The minimum direct gap, volume per atom, effective hole mass and formation energy shown in the table for 10 crystals that contain oxygen are not measured but computed, using LDA as implemented in CP2K.

```
crystal,structure,minimum direct gap (eV),volume per atom (Å³),hole mass (mₑ),formation energy (eV/atom)
YAlO3,Imma,4.334,9.7,0.98,-3.71
TiO2,I4_1/amd,2.385,11.0,1.34,-3.40
Ca3SO6,P2_1/m,3.526,12.9,1.14,-2.72
MgAlGaO4,R3m,2.970,10.2,1.05,-2.62
PbTiO3,Amm2,2.209,12.0,0.42,-2.59
La2SnPbO6,R-3,2.644,15.3,1.73,-2.57
SnPbO3,P4mm,2.122,13.3,0.88,-1.53
BiClO,P4/nmm,2.678,18.0,1.05,-1.38
SnSiO3,Amm2,2.224,12.5,0.99,-1.38
Bi4NClO4,C2/m,0.450,17.3,0.80,-0.82
```

The table suggests that the volume per atom follows the formation energy in the same direction, so that a higher formation energy generally goes along with a larger volume per atom. Compare SnSiO3 with La2SnPbO6: SnSiO3 has the higher formation energy, -1.38 eV/atom against -2.57 eV/atom, while its volume per atom of 12.5 Å³ is smaller than the 15.3 Å³ of La2SnPbO6. Although MgAlGaO4 and La2SnPbO6 hardly differ in formation energy (-2.62 eV/atom and -2.57 eV/atom), they are clearly apart in volume per atom, the values being 10.2 Å³ for MgAlGaO4 and 15.3 Å³ for La2SnPbO6. The two ends of the table in volume per atom are BiClO, with 18.0 Å³, and YAlO3, with 9.7 Å³, the former having the largest volume per atom and the latter the smallest volume per atom.